Worked example: minimum direct gap, bulk modulus and Young's modulus of crystals that contain germanium

The table lists the minimum direct gap, bulk modulus and Young's modulus of 7 crystals that contain germanium. All values were calculated with PBE in VASP.

```
crystal           structure  minimum direct gap (eV)  bulk modulus (GPa)  Young's modulus (GPa)
Si2GeSnO8              P2/m                     2.13                 230                 344.38
Sr2HfGeO6             Fm-3m                     4.19                 167                 251.76
TiPtGe         half-Heusler                     1.72                 152                 157.31
SiGe                 Pmc2_1                     0.69                  73                 132.40
ZnCdGe2O6                R3                     1.78                  97                 112.24
ScNbGe2O6              Amm2                     2.95                  79                  70.99
RbGeBr3    cubic perovskite                     0.66                  23                  30.33
```

Crystals with a higher bulk modulus mostly have a larger minimum direct gap as well. Compare TiPtGe and ScNbGe2O6. The bulk modulus is higher for TiPtGe, 152 GPa against 79 GPa. Still, the minimum direct gap of TiPtGe is smaller, 1.72 eV against 2.95 eV. Now group the crystals. Those that contain oxygen number 4. Their minimum direct gap averages 2.76 eV, against 1.02 eV for the others. Of all the crystals, Sr2HfGeO6 has the largest minimum direct gap. It is 4.19 eV. At the other end stands RbGeBr3, with 0.66 eV.